Calculated values of electron affinity, ionisation energy and band gap are given below for 10 sheets that contain oxygen. All were obtained with optB88-vdW using SIESTA 5.4.2.

| crystal | form | electron affinity (eV) | ionisation energy (eV) | band gap (eV) |
|---|---|---|---|---|
| CaHgH4O4 | single layer | 2.54 | 4.68 | 2.1 |
| CaZnH4O4 | single layer | 1.38 | 4.73 | 3.3 |
| Tl2O | single layer | 3.66 | 4.78 | 1.1 |
| CaCdH4O4 | single layer | 1.81 | 4.90 | 3.1 |
| CaMgH4O4 | single layer | 1.02 | 4.98 | 4.0 |
| SnO | 2 layers | 3.14 | 5.13 | 2.0 |
| ZrHfO4 | single layer | 3.58 | 7.93 | 4.4 |
| Zr2HfSnO8 | single layer | 5.71 | 8.05 | 2.3 |
| SnO2 | 3 layers | 6.63 | 8.29 | 1.7 |
| MoO3 | single layer | 7.04 | 8.53 | 1.5 |

The ionisation energy ranges from 4.68 eV for CaHgH4O4 to 8.53 eV for MoO3. The electron affinity is mostly larger where the ionisation energy is higher. An exception is formed by CaMgH4O4 and CaHgH4O4: the ionisation energy of CaMgH4O4 (4.98 eV) is higher than that of CaHgH4O4 (4.68 eV), yet its electron affinity (1.02 eV) is smaller than that of CaHgH4O4 (2.54 eV). A further exception is given by SnO and Tl2O. The ionisation energy of SnO (5.13 eV) is higher than that of Tl2O (4.78 eV), yet the electron affinity of SnO (3.14 eV) is smaller than that of Tl2O (3.66 eV).